**Median optical transition energy and reflectance at 589 nm of crystals that contain aluminium**

The following table gives the median optical transition energy and reflectance at 589 nm for 11 crystals that contain aluminium. Every entry is the result of an r2SCAN (shifted to the HSE06 gap) calculation performed with VASP. Some of these crystals exist only on paper, and calculations of this kind cannot settle whether all of them can be made.

```json
[
  {"crystal": "AlCuS2 (R3m)", "median optical transition energy (eV)": 7.11, "reflectance at 589 nm (%)": 20.1},
  {"crystal": "LaScAl2O6 (P-3m1)", "median optical transition energy (eV)": 10.92, "reflectance at 589 nm (%)": 10.0},
  {"crystal": "Al6As5N (P31m)", "median optical transition energy (eV)": 5.25, "reflectance at 589 nm (%)": 26.4},
  {"crystal": "Sc2AlAg3O6 (C2/m)", "median optical transition energy (eV)": 6.87, "reflectance at 589 nm (%)": 15.2},
  {"crystal": "TaNbAl2O8 (P2)", "median optical transition energy (eV)": 10.26, "reflectance at 589 nm (%)": 12.8},
  {"crystal": "Al3GaC3 (Pm)", "median optical transition energy (eV)": 6.65, "reflectance at 589 nm (%)": 22.8},
  {"crystal": "TaAlPb2O6 (P4/mmm)", "median optical transition energy (eV)": 7.34, "reflectance at 589 nm (%)": 17.6},
  {"crystal": "ScAl2Ag3O6 (C2/m)", "median optical transition energy (eV)": 6.63, "reflectance at 589 nm (%)": 15.2},
  {"crystal": "Al7InN8 (P-3m1)", "median optical transition energy (eV)": 10.27, "reflectance at 589 nm (%)": 14.6},
  {"crystal": "Al6AsN5 (P31m)", "median optical transition energy (eV)": 8.19, "reflectance at 589 nm (%)": 15.9},
  {"crystal": "AlGa4In3P8 (Pm)", "median optical transition energy (eV)": 5.17, "reflectance at 589 nm (%)": 27.7}
]
```

Of the crystals in the table, AlGa4In3P8 has the highest reflectance at 589 nm, 27.7 %, and LaScAl2O6 the lowest, 10.0 %. Looking down the table, I see that the crystals with a higher median optical transition energy mostly show a lower reflectance at 589 nm. A counterexample: AlCuS2 (median optical transition energy 7.11 eV, reflectance at 589 nm 20.1 %) and ScAl2Ag3O6 (median optical transition energy 6.63 eV, reflectance at 589 nm 15.2 %). The median optical transition energy of AlCuS2 is higher, yet its reflectance at 589 nm is higher. TaAlPb2O6 and Sc2AlAg3O6 also run against the tendency: the median optical transition energy is 7.34 eV for TaAlPb2O6 and 6.87 eV for Sc2AlAg3O6, yet the reflectance at 589 nm is 17.6 % for TaAlPb2O6 and 15.2 % for Sc2AlAg3O6, so the reflectance at 589 nm of TaAlPb2O6 is higher.